### Computed band gaps for crystals of space group P-43m that contain arsenic

The table below lists band gaps for 13 crystals of space group P-43m that contain arsenic, calculated with PBEsol in FLEUR. Structures were not relaxed at this level but taken from a PBE relaxation. Note on the mass column: it is determined by the formula and involves no calculation.

| crystal | mean atomic mass (u) | band gap (eV) |
|---|---|---|
| In4Sb3As | 112 | 0.000 |
| In4As3P | 89 | 0.000 |
| GaIn3As4 | 89 | 0.000 |
| In4SbAs3 | 101 | 0.000 |
| AlIn3As4 | 84 | 0.000 |
| Si3As4 | 55 | 0.363 |
| Al3BAs4 | 49 | 0.489 |
| B4Sb3As | 60 | 0.750 |
| B4SbAs3 | 49 | 0.942 |
| GaAl3As4 | 56 | 0.953 |
| Al3InAs4 | 62 | 1.071 |
| Al4AsP3 | 34 | 1.181 |
| Al4As3P | 45 | 1.270 |

6 of the crystals contain indium. Their mean band gap is 0.178 eV, compared with 0.850 eV for the rest. Crystals with a higher mean atomic mass tend to have a smaller band gap, though not without exceptions. Al3InAs4 and Al3BAs4 do not fit the tendency. The mean atomic mass of Al3InAs4 is higher (62 u against 49 u), while its band gap is larger (1.071 eV against 0.489 eV). Another case of this kind concerns B4Sb3As and Si3As4. Of the two, B4Sb3As has the higher mean atomic mass, 60 u as opposed to 55 u, whereas its band gap is larger: 0.750 eV against 0.363 eV for Si3As4.